### Crystals that contain lithium: band gap and net spin moment per atom

For 10 crystals that contain lithium I calculated the band gap and net spin moment per atom with mBJ, running the calculations in VASP. The table lists the results. Before these calculations, the crystal structures were relaxed with PBE. The mean atomic mass follows from the chemical formula alone, so it is not a computed result.

| crystal | band gap (eV) | mean atomic mass (u) | net moment per atom (μB) |
|---|---|---|---|
| LiFeF4 (I4_1/amd) | 3.076 | 23.1 | 0.83 |
| LiCrSeS (R3m) | 1.531 | 42.5 | 0.75 |
| LiMnPO4 (I-4) | 4.587 | 22.4 | 0.71 |
| LiMnAsO4 (I-4) | 3.630 | 28.7 | 0.71 |
| LiFeP2O7 (P2_1) | 2.729 | 21.5 | 0.45 |
| LiInNi2F8 (I422) | 5.470 | 32.6 | 0.33 |
| CaLiVF6 (P-31c) | 4.219 | 23.5 | 0.22 |
| LiMg6CrO8 (P4/mmm) | 2.037 | 20.8 | 0.19 |
| Li2NiW2O8 (P-1) | 3.499 | 43.7 | 0.15 |
| LiCrO2 (C2/m) | 3.270 | 22.7 | 0.00 |

I find the largest net spin moment per atom for LiFeF4 (0.83 μB) and the smallest net spin moment per atom for LiCrO2 (0.00 μB). Across this table, the net spin moment per atom shows no clear dependence on the band gap.